**Effective hole mass, minimum direct gap and effective electron mass for a set of sheets that contain indium**

Calculations with GLLB-SC in GPAW 26.7.0 gave the effective hole mass, minimum direct gap and effective electron mass of the 7 sheets that contain indium in this table. All crystal structures had first been relaxed with r2SCAN.

```
crystal,hole mass (mₑ),minimum direct gap (eV),electron mass (mₑ)
In2TeSe,0.3,2.08,0.2
In4TeSe2S,0.3,2.31,0.2
BaIn2Te4,0.4,1.52,0.3
GaInSe2,3.4,2.67,0.2
GaInS2,3.8,3.31,0.2
In2SeS,4.0,2.95,0.2
In4Se3S,4.5,2.82,0.2
```

At 3.31 eV, the minimum direct gap of GaInS2 is the largest. At 1.52 eV, that of BaIn2Te4 is the smallest. Where the effective hole mass is larger, the minimum direct gap tends to be larger as well.

Compare In4Se3S and GaInS2: In4Se3S has the larger effective hole mass (4.5 mₑ, 3.8 mₑ), but the smaller minimum direct gap (2.82 eV, 3.31 eV). Split the table: 3 crystals contain tellurium, with a mean minimum direct gap of 1.97 eV. The others average 2.94 eV.